The table below lists the band gap and effective electron mass of 9 crystals of space group P-3m1, all calculated with r2SCAN+rVV10 in the unnamed code. Keep in mind that these calculations say nothing about whether every crystal here can actually be made. Some are known only on paper.

```
crystal     band gap (eV)  electron mass (mₑ)
MgMn2O8             1.749                2.85
Y2Ge2Te5            1.029                0.73
K3NaSe2O8           4.698                0.55
Hf3SnS8             1.320                0.54
Y2Ge2O5             0.643                0.44
Sc2Ge2Se5           0.942                0.28
Hf3SnPb2O9          2.538                0.28
In2Ge2O5            0.493                0.20
HgSnPb4S6           0.483                0.18
```

- Among these crystals, MgMn2O8 has the largest effective electron mass (2.85 mₑ). The smallest value, 0.18 mₑ, is found for HgSnPb4S6.
- As a general pattern, the band gap tends to be larger where the effective electron mass is larger. Some crystals may not follow it.
- Exceptions do occur, such as Y2Ge2Te5 compared with Hf3SnPb2O9. With 0.73 mₑ against 0.28 mₑ, Y2Ge2Te5 has the larger effective electron mass, but its band gap (1.029 eV) is smaller than that of Hf3SnPb2O9 (2.538 eV).
- Compare K3NaSe2O8 and Hf3SnS8: their effective electron mass is nearly the same (0.55 mₑ and 0.54 mₑ), but their band gap differs clearly (4.698 eV and 1.320 eV).